## Density and volume per atom computed for crystals of space group P4/mmm that contain bromine

Using VASP at the PBE level, we obtain the density and volume per atom for 12 crystals of space group P4/mmm that contain bromine. The table below summarizes them. The mean atomic mass does not come from the calculations. It follows directly from the formula.

| crystal | density (g/cm³) | mean atomic mass (u) | volume per atom (Å³) |
|---|---|---|---|
| CsNdBr4 | 2.78 | 99 | 59.45 |
| Sr3Br | 2.94 | 86 | 48.34 |
| AgPtBr5 | 4.87 | 100 | 34.19 |
| RbAgBr2 | 4.35 | 88 | 33.71 |
| LiBBr4 | 2.81 | 56 | 33.19 |
| GeBiBr5 | 5.65 | 97 | 28.58 |
| Sn3Br | 6.38 | 109 | 28.38 |
| SbBr | 6.25 | 101 | 26.80 |
| HfBiBr2 | 8.64 | 137 | 26.28 |
| Hf4Br | 10.47 | 159 | 25.17 |
| Ta5Br3 | 9.89 | 143 | 24.02 |
| TiBrF3 | 4.52 | 37 | 13.58 |

The volume per atom spans a range from 13.58 Å³ for TiBrF3 to 59.45 Å³ for CsNdBr4. The table shows a general tendency for the volume per atom to drop as the density grows. Sn3Br and TiBrF3 depart from the trend. With a density of 6.38 g/cm³, Sn3Br exceeds TiBrF3 (4.52 g/cm³), yet the volume per atom of Sn3Br, 28.38 Å³, is larger than that of TiBrF3, 13.58 Å³. What makes Sn3Br denser than TiBrF3, in spite of its larger volume per atom, is the mean atomic mass. It amounts to 109 u for Sn3Br and to 37 u for TiBrF3. Likewise, AgPtBr5 reaches a higher density than LiBBr4 (4.87 g/cm³ versus 2.81 g/cm³) and still has a larger volume per atom, with 34.19 Å³ against 33.19 Å³. Although the atoms of AgPtBr5 occupy more room than those of LiBBr4, AgPtBr5 has the higher density. Its atoms are heavier on average, 100 u against 56 u, and this outweighs the larger volume per atom. For CsNdBr4 the density is 2.78 g/cm³, for LiBBr4 it is 2.81 g/cm³, almost the same. The volume per atom, in contrast, differs clearly: 59.45 Å³ and 33.19 Å³.